Band gap and effective electron mass for a set of crystals of four elements

Below are the band gap and effective electron mass for 9 crystals of four elements, calculated with LDA+U as implemented in VASP. These calculations start from structures that had already been relaxed with r2SCAN. Unlike the other columns, the mean atomic mass is simply worked out from the formula.

| crystal | structure | band gap (eV) | electron mass (mₑ) | mean atomic mass (u) |
|---|---|---|---|---|
| Li2ZnSiS4 | Pmn2_1 | 2.76 | 0.295 | 29.4 |
| Ba2CaTi3O9 | P-3m1 | 2.22 | 0.616 | 40.2 |
| SrCaZr2O6 | Imm2 | 3.63 | 0.700 | 40.6 |
| MgZn2CdO4 | R3m | 0.67 | 0.184 | 41.4 |
| Ba2SrTi3O9 | P-3m1 | 2.21 | 0.621 | 43.3 |
| Mg2CdWO6 | Imm2 | 1.72 | 0.523 | 44.1 |
| Zn2CdWO6 | Imm2 | 1.36 | 0.427 | 52.3 |
| Mg3ZnTe2Se2 | C2 | 1.90 | 0.150 | 68.9 |
| InCuSeS | P-4 | 0.33 | 0.047 | 72.3 |

The band gap is largest for SrCaZr2O6, at 3.63 eV, and smallest for InCuSeS, at 0.33 eV. Crystals with a higher mean atomic mass tend to have a smaller band gap, though the trend is not strict. This does not hold for Mg3ZnTe2Se2 and MgZn2CdO4: the mean atomic mass of Mg3ZnTe2Se2 is higher (68.9 u compared with 41.4 u), but its band gap is larger, 1.90 eV against 0.67 eV. For SrCaZr2O6 and MgZn2CdO4 the mean atomic mass is practically the same (40.6 u and 41.4 u), whereas the band gap comes out at 3.63 eV and 0.67 eV respectively.